The minimum direct gap and ionisation energy of films that contain silicon

For 15 films that contain silicon, the minimum direct gap and ionisation energy were calculated with HSE06@PBE using GPAW, and the results are collected in the table below. Structural relaxation had been carried out beforehand with PBE, and the resulting structures were used without further change.

| crystal | crystal structure | film | minimum direct gap (eV) | ionisation energy (eV) |
|---|---|---|---|---|
| BaSiN2(001) | Cmce | 11.5 Å | 3.05 | 3.966 |
| SiSn(10-10) | wurtzite | 11.1 Å, H-capped | 1.40 | 4.796 |
| Si2Ge(001) | C2/c | 9.7 Å, H-capped | 1.56 | 4.867 |
| Si2Sn(010) | Imm2 | 6.2 Å, H-capped | 1.71 | 5.165 |
| Y2Si3N4O3(100) | P-42_1m | 7.6 Å | 2.68 | 5.165 |
| MgSiN2(100) | Pna2_1 | 13.3 Å | 3.57 | 5.709 |
| ZnSiP2(110) | I-42d | 9.6 Å | 1.80 | 6.065 |
| Si2CN4(100) | Aea2 | 5.5 Å | 5.05 | 7.297 |
| SiGeN2O(010) | Cc | 11.4 Å | 3.76 | 7.518 |
| MgSiO3(11-20) | R3c | 9.8 Å | 5.25 | 7.815 |
| LaNbSi2O8(100) | I-4m2 | 3.5 Å | 3.41 | 7.902 |
| ZrSiO4(100) | I-4m2 | 3.8 Å | 5.75 | 8.566 |
| ZnSiO3(100) | C2/m | 5.9 Å | 4.90 | 8.589 |
| In2Si2O7(110) | C2/m | 15.7 Å | 4.08 | 8.638 |
| SiO2(0001) | P3_121 | 7.4 Å | 5.36 | 9.846 |

Of the crystals in the table, ZrSiO4(100) has the largest minimum direct gap (5.75 eV) and SiSn(10-10) the smallest (1.40 eV). As a general tendency, rather than a rule, the crystals with a larger minimum direct gap are also those with a higher ionisation energy. BaSiN2(001) departs from this tendency: its minimum direct gap is larger than that of Si2Sn(010) (3.05 eV against 1.71 eV), yet its ionisation energy is lower (3.966 eV against 5.165 eV).